Formation energy, mean nearest-neighbour distance and density computed for a set of crystals that contain tungsten

The formation energy, mean nearest-neighbour distance and density given here for 15 crystals that contain tungsten are results of rVV10 calculations run in the unnamed plane-wave code. The mean atomic mass is not a result of the calculations but follows from the formula.

```
crystal	formation energy (eV/atom)	mean nearest-neighbour distance (Å)	density (g/cm³)	mean atomic mass (u)
TiWMo2Te8 (Pmm2)	-0.19	2.7718	7.434	120.4
WTe2 (P6_3/mmc)	0.03	2.7683	9.126	146.3
Hf3WTe3Se5 (P3m1)	-0.71	2.7555	7.822	124.7
Re2W2Te7Se (P3m1)	0.12	2.7234	9.046	142.7
ZrWTe2Se2 (P3m1)	-0.51	2.7230	7.267	114.7
Hg8WSe6S (P3m1)	0.24	2.6501	7.597	143.4
ZrWSe3S (P-3m1)	-0.85	2.6090	6.585	90.7
WSe2 (R3m)	-0.46	2.5736	8.848	113.9
TiWTe2S2 (P3m1)	-0.65	2.5660	6.627	91.8
WSn2S6 (P-3m1)	-0.46	2.5581	5.167	68.2
WMoSe2S2 (P-6m2)	-0.73	2.5045	6.977	83.6
WMo3Se4S4 (Cm)	-0.76	2.4773	6.325	76.3
TaWMoS6 (Cm)	-1.01	2.4437	6.373	72.6
WS2 (R3m)	-0.90	2.4402	7.391	82.7
CrWS4 (P-6m2)	-0.82	2.3812	5.692	60.7
```

The largest mean nearest-neighbour distance in the table belongs to TiWMo2Te8, at 2.7718 Å, and the smallest to CrWS4, at 2.3812 Å. Most crystals with a higher mean atomic mass also show a larger mean nearest-neighbour distance. An exception appears when Hg8WSe6S is compared with TiWMo2Te8. With a mean atomic mass of 143.4 u against 120.4 u, Hg8WSe6S has the higher mean atomic mass, while its mean nearest-neighbour distance (2.6501 Å) is smaller than that of TiWMo2Te8 (2.7718 Å).